This table holds the calculated volume per atom, lattice parameter c and formation energy of 14 crystals of space group P321 that contain fluorine. The calculations were done in VASP at the PBE+U level.

```
crystal,volume per atom (Å³),c (Å),formation energy (eV/atom)
Cr2Ag6GeF18,15.37,5.237,-2.13
MnCoAgF6,13.20,4.737,-2.23
CdFeAgF6,15.14,5.182,-2.28
MnFeAgF6,14.66,5.270,-2.46
MnCrAgF6,13.69,4.761,-2.58
LiFeNiF6,11.19,4.612,-2.68
AlNiCuF6,11.51,4.708,-2.69
LiMnCoF6,11.30,4.604,-2.73
LiInCoF6,12.39,4.671,-2.75
VMnTlF6,15.23,4.968,-2.79
NaGaFeF6,12.81,4.915,-2.86
NaVCoF6,12.37,4.571,-2.87
Li6Mn2GeF18,10.94,4.683,-2.94
KCaCrF6,16.05,5.330,-3.46
```

Looking at the lattice parameter c column, the values range from 4.571 Å for NaVCoF6 up to 5.330 Å for KCaCrF6. In most cases, the crystal with the larger volume per atom also has the larger lattice parameter c.

This does not hold for NaVCoF6 and Li6Mn2GeF18. The volume per atom of NaVCoF6 is larger (12.37 Å³ against 10.94 Å³), but its lattice parameter c of 4.571 Å is smaller than the 4.683 Å of Li6Mn2GeF18. The 4 crystals that contain lithium have a mean lattice parameter c of 4.643 Å, while the others average 4.968 Å.